Listed below are 14 crystals that contain gallium together with their Fermi velocity and mean nearest-neighbour distance. These values were obtained from calculations with r2SCAN performed in GPAW.

| crystal | structure | mean Fermi velocity (×10⁵ m/s) | mean nearest-neighbour distance (Å) |
|---|---|---|---|
| Ga2Pb | CdI2 type | 12.97 | 2.83 |
| LiGa2Ag | Heusler | 12.19 | 2.75 |
| GaSb | P4/mmm | 9.99 | 2.68 |
| MgGaCu2 | I-4m2 | 9.16 | 2.67 |
| Li2GaPd | F-43m | 8.98 | 2.62 |
| GaPt | CsCl type | 8.80 | 2.68 |
| Li2GaIr | F-43m | 8.71 | 2.58 |
| Ga2TeS | R-3m | 8.57 | 2.73 |
| GaGe | zinc blende | 7.87 | 2.48 |
| LaGa2 | P6/mmm | 5.22 | 2.77 |
| GaAgRe2 | P4/mmm | 4.53 | 2.64 |
| GaSe | zinc blende | 4.16 | 2.64 |
| BaAlGa | P-6m2 | 3.45 | 2.95 |
| MgTi2Ga | I-4m2 | 1.83 | 2.77 |

The mean nearest-neighbour distance was largest for BaAlGa, at 2.95 Å, and smallest for GaGe, at 2.48 Å. No clear relation between the mean nearest-neighbour distance and the Fermi velocity was evident in this table.